Crystals of space group C2: mean nearest-neighbour distance and band gap

This entry covers 15 crystals of space group C2. Their mean nearest-neighbour distance and band gap come from r2SCAN calculations run in VASP. Keep in mind that the mean atomic mass comes straight from the formula, not from the calculations.

```
crystal       mean atomic mass (u)  mean nearest-neighbour distance (Å)  band gap (eV)
RhRu                         102.0                                 2.65           0.00
Zn4SiPb3As8                   94.4                                 2.46           0.00
Zn6Te5Se                      92.4                                 2.57           1.69
Zn6Te5S                       88.5                                 2.52           1.68
TaNb5Al4Mo6                   83.1                                 2.60           0.00
In5As3N2                      82.7                                 2.32           0.00
Lu2Y2S3O3                     67.2                                 2.28           3.40
LuScTa2O8                     59.2                                 1.95           4.29
TaNb7C4N4                     58.5                                 2.23           0.00
Mg3Zn3In4N8                   46.7                                 2.05           0.31
Mg3BeGe4P8                    38.8                                 2.33           1.38
Sc6TaNbO14                    34.9                                 2.02           3.53
V4WMoO16                      33.6                                 1.73           1.18
YSc4Al4GaN10                  29.3                                 2.10           1.43
SiO2                          20.0                                 1.61           6.45
```

Crystals with a higher mean atomic mass mostly have a larger mean nearest-neighbour distance as well. It does not hold for Zn4SiPb3As8 and TaNb5Al4Mo6. Here the crystal with the higher mean atomic mass, Zn4SiPb3As8 (94.4 u against 83.1 u), is also the one whose mean nearest-neighbour distance is smaller (2.46 Å against 2.60 Å). Likewise, LuScTa2O8 does not follow the pattern relative to Mg3BeGe4P8. Its mean atomic mass is higher (59.2 u, compared with 38.8 u for Mg3BeGe4P8), and yet its mean nearest-neighbour distance of 1.95 Å is smaller than the value of 2.33 Å for Mg3BeGe4P8.